Point defects in crystals that contain arsenic: distance to the site's neighbours and change in volume per atom

This memo reports distance to the site's neighbours and change in volume per atom for 9 point defects in crystals that contain arsenic. All values come from r2SCAN calculations in the unnamed plane-wave code.

```
crystal      crystal structure                      defect  mean distance to neighbours (Å)  change in volume (%)
Ga2CuAsSe2               I-4m2  Sn-doped, cell of 54 atoms                             2.52                  1.16
Nb3AsP2                     C2  Te-doped, cell of 36 atoms                             2.69                  1.80
Ga6AsP5                   P3m1                      20% Ge                             2.48                  2.01
Al4Ga4As5P3                 Pm  Sn-doped, cell of 32 atoms                             2.60                  1.95
AlGaSbAs                  Pmm2   C-doped, cell of 32 atoms                             2.03                 -3.91
Cu3AsS4                 Pmn2_1  Sb-doped, cell of 32 atoms                             2.52                  2.60
Al2SbAs                     Cm                    4.17% Ge                             2.64                  0.27
BaCu2As2                I4/mmm  Al-doped, cell of 25 atoms                             2.49                  2.00
YAlAsP                    Pmm2                      10% Si                             2.35                 -0.84
```

The distance to the site's neighbours ranges from 2.03 Å for C-doped AlGaSbAs up to 2.69 Å for Te-doped Nb3AsP2. Across the table, the change in volume per atom and the distance to the site's neighbours vary without a clear connection.